## Table of change in volume per atom, distance to the site's neighbours and substitution energy for point defects in crystals that contain nitrogen

This table contains calculated change in volume per atom, distance to the site's neighbours and substitution energy for 16 point defects in crystals that contain nitrogen. Method: MACE-MPA-0. Program: MACE.

| crystal | crystal structure | defect | change in volume (%) | mean distance to neighbours (Å) | substitution energy (eV) |
|---|---|---|---|---|---|
| GaAlN2 | Cm | Si-doped, cell of 36 atoms | −1.0 | 1.7894 | −1.206 |
| MgCN2 | P6_3/mmc | In-doped, cell of 72 atoms | −0.3 | 2.2761 | 2.358 |
| YN | P6_3/mmc | O-doped, cell of 48 atoms | −0.2 | 2.4249 | −3.590 |
| Ta2NbN3 | P3 | W-doped, cell of 36 atoms | −0.1 | 2.0021 | 0.965 |
| VN | NiAs type | Al-doped, cell of 36 atoms | 0.0 | 2.0092 | 0.015 |
| AlBN2 | P-4m2 | Ge-doped, −1% biaxial strain in the (001) plane, cell of 32 atoms | 0.1 | 1.8433 | 3.001 |
| Sc3TiN4 | Pm-3m | Ga-doped, cell of 32 atoms | 0.2 | 2.2814 | 3.668 |
| AlN | wurtzite | Zn-doped, cell of 48 atoms | 0.3 | 2.0362 | 3.079 |
| TaNbAl2N4O2 | P1 | C-doped, cell of 30 atoms | 0.3 | 1.9930 | 2.708 |
| W4MoN5 | P-6m2 | Ta-doped, cell of 40 atoms | 0.6 | 2.2086 | −1.551 |
| Sc4InN5 | C2/m | C-doped, cell of 30 atoms | 1.1 | 2.2933 | 3.282 |
| Y2ScAlN4 | R-3m | C-doped, cell of 32 atoms | 1.1 | 2.3156 | 3.200 |
| YSc7N8 | P2/m | C-doped, cell of 32 atoms | 1.1 | 2.2992 | 3.478 |
| Mg2TaN3 | C2/m | Sn-doped, cell of 36 atoms | 1.8 | 2.2024 | 4.787 |
| Sc2AlInN4 | P2/m | Sr-doped, −0.5% biaxial strain in the (001) plane, cell of 32 atoms | 1.9 | 2.3332 | 4.844 |
| BN | wurtzite | Ge-doped, cell of 36 atoms | 4.2 | 1.7627 | 7.169 |

Of all entries, Ge-doped BN has the highest substitution energy, 7.169 eV, and O-doped YN the lowest substitution energy, −3.590 eV. The table shows a tendency for the change in volume per atom to be larger in crystals whose substitution energy is higher. Against the trend, In-doped MgCN2, although its substitution energy (2.358 eV) is higher than that of Ta-doped W4MoN5 (−1.551 eV), has a change in volume per atom of −0.3 %, which is smaller than the 0.6 % of Ta-doped W4MoN5.

The defects are neutral. Their energies refer to atoms exchanged with the pure elements.